Below you will find 6 crystals of three elements. Their effective hole mass and band gap were calculated with optB86b-vdW, and VASP was the program used. As a preparation step, all crystal structures were relaxed with PBEsol. Keep in mind that the mean atomic mass needs no calculation of this kind, since the formula already fixes it.

| crystal | structure | hole mass (mₑ) | mean atomic mass (u) | band gap (eV) |
|---|---|---|---|---|
| Al3AsP2 | Cc | 0.321 | 36.3 | 1.508 |
| AlGaS3 | R-3 | 0.625 | 38.6 | 1.680 |
| Tl3Br2Cl | P-6m2 | 0.349 | 134.7 | 1.819 |
| ScNbO4 | P-4m2 | 1.278 | 33.6 | 1.821 |
| YNbO4 | P2_1 | 1.773 | 41.0 | 2.627 |
| Mg2GeO4 | P-3m1 | 5.715 | 26.5 | 3.526 |

One trend stands out: when the band gap is larger, the effective hole mass is in most cases larger too. Not every pair follows it. Compare Tl3Br2Cl and AlGaS3: the band gap of Tl3Br2Cl is 1.819 eV, that of AlGaS3 is 1.680 eV, but for the effective hole mass we find 0.349 mₑ for Tl3Br2Cl and 0.625 mₑ for AlGaS3, so the effective hole mass of Tl3Br2Cl is smaller. The largest band gap belongs to Mg2GeO4, at 3.526 eV. At the other end sits Al3AsP2, whose band gap of 1.508 eV is the smallest in the table.